For each of 9 crystals of the Cu3Au type, the shear modulus and lattice parameter a were calculated using LDA as implemented in CP2K, and the results are collected in the following table.

```json
[
  {"crystal": "YIn3", "shear modulus (GPa)": 32.4, "a (Å)": 4.512},
  {"crystal": "YAl3", "shear modulus (GPa)": 69.4, "a (Å)": 4.176},
  {"crystal": "Ni3Ge", "shear modulus (GPa)": 104.9, "a (Å)": 3.486},
  {"crystal": "TiZn3", "shear modulus (GPa)": 53.7, "a (Å)": 3.813},
  {"crystal": "Mn3Fe", "shear modulus (GPa)": 167.3, "a (Å)": 3.416},
  {"crystal": "La3Al", "shear modulus (GPa)": 22.3, "a (Å)": 4.895},
  {"crystal": "YGa3", "shear modulus (GPa)": 45.5, "a (Å)": 4.167},
  {"crystal": "CaCd3", "shear modulus (GPa)": 20.8, "a (Å)": 4.499},
  {"crystal": "CaSn3", "shear modulus (GPa)": 24.3, "a (Å)": 4.645}
]
```

The values of lattice parameter a span the interval between 3.416 Å, for Mn3Fe, and 4.895 Å, for La3Al. The lattice parameter a and the shear modulus are inversely correlated in this set: a larger lattice parameter a is mostly accompanied by a lower shear modulus. CaSn3 and CaCd3 depart from this trend: CaSn3 has the larger lattice parameter a (4.645 Å against 4.499 Å), yet its shear modulus is higher (24.3 GPa against 20.8 GPa). The values YAl3 4.176 Å, YGa3 4.167 Å, YIn3 4.512 Å show that the lattice parameter a changes non-monotonically as the varying element descends its group.